Calculations with the unnamed plane-wave code at the r2SCAN level yielded the mean nearest-neighbour distance and electron affinity reported below for 13 films that contain arsenic.

```
crystal,crystal structure,film,mean nearest-neighbour distance (Å),electron affinity (eV)
Ga4SbAsP2(11-20),R3m,6.1 Å,2.393,4.8
AlGaAsN(11-20),P3m1,9.0 Å,2.008,4.6
ZnSnSbAs(11-20),R3m,10.6 Å,2.561,4.5
In3AsP2(11-20),P3m1,6.3 Å,2.552,4.5
AlGaBAs3(11-20),P3m1,7.7 Å,2.239,4.3
Ga2AgAsSe2(100),I-4m2,4.0 Å,2.376,4.2
Al5SbAs3P(11-20),R3m,8.1 Å,2.426,4.1
InAs(110),zinc blende,10.9 Å,2.630,4.1
In2SbAs(110),I-42d,13.4 Å,2.685,4.1
GaInAsP(010),Cm,10.3 Å,2.429,3.8
La5As4P(010),Immm,6.1 Å,2.959,3.4
LaAs2(001),P2_1/c,5.1 Å,2.659,3.3
Cs4CdAsP(11-20),R3m,9.3 Å,3.066,1.8
```

- Of all entries, Cs4CdAsP(11-20) shows the largest mean nearest-neighbour distance, 3.066 Å, and AlGaAsN(11-20) the smallest, 2.008 Å.
- The mean nearest-neighbour distance tends to decrease as the electron affinity increases, so that crystals whose electron affinity is larger mostly show a smaller mean nearest-neighbour distance.
- This trend does not hold for every pair, however. Of ZnSnSbAs(11-20) and Al5SbAs3P(11-20), ZnSnSbAs(11-20) has the larger electron affinity (4.5 eV against 4.1 eV), yet its mean nearest-neighbour distance (2.561 Å) is larger than that of Al5SbAs3P(11-20) (2.426 Å).